The table lists the surface energy and mean nearest-neighbour distance of 10 films that contain cobalt. All values come from calculations with MACE-MPA-0 in MACE.

\begin{tabular}{lrrrr}
\hline
crystal & crystal structure & film & surface energy (J/m²) & mean nearest-neighbour distance (Å) \\
\hline
FeCoNi2B2(110) & Fmm2 & 7.2 Å & 2.76 & 2.032 \\
CoRu(001) & Cmcm & 9.8 Å & 2.56 & 2.422 \\
CoRuSi2(100) & P2\_1 & 4.6 Å & 2.26 & 2.338 \\
LaCo2B2(100) & I4/mmm & 5.3 Å & 1.98 & 2.149 \\
CoRh(100) & C2/m & 4.2 Å & 1.88 & 2.508 \\
Al2GaCo3(110) & P4/mmm & 8.0 Å & 1.87 & 2.432 \\
TiCo(110) & CsCl type & 10.4 Å & 1.83 & 2.495 \\
Co3Pd2(110) & I4/mmm & 7.4 Å & 1.79 & 2.430 \\
CoPd(001) & C2/m & 13.1 Å & 1.70 & 2.523 \\
LaCoSi(100) & P4/nmm & 10.0 Å & 1.11 & 2.476 \\
\hline
\end{tabular}

At 2.76 J/m², the surface energy of FeCoNi2B2(110) is the highest in the table. The lowest surface energy belongs to LaCoSi(100), with 1.11 J/m². The mean nearest-neighbour distance and the surface energy mostly run in opposite directions: a larger mean nearest-neighbour distance usually comes with a lower surface energy. CoRh(100) runs against this trend. Its mean nearest-neighbour distance is larger than that of Co3Pd2(110) (2.508 Å against 2.430 Å), yet its surface energy is higher (1.88 J/m² against 1.79 J/m²). Likewise, CoRu(001) has a larger mean nearest-neighbour distance than LaCo2B2(100) (2.422 Å against 2.149 Å) and still a higher surface energy (2.56 J/m² against 1.98 J/m²). CoRu(001) and Co3Pd2(110) have nearly the same mean nearest-neighbour distance (2.422 Å and 2.430 Å) but clearly different surface energies (2.56 J/m² and 1.79 J/m²).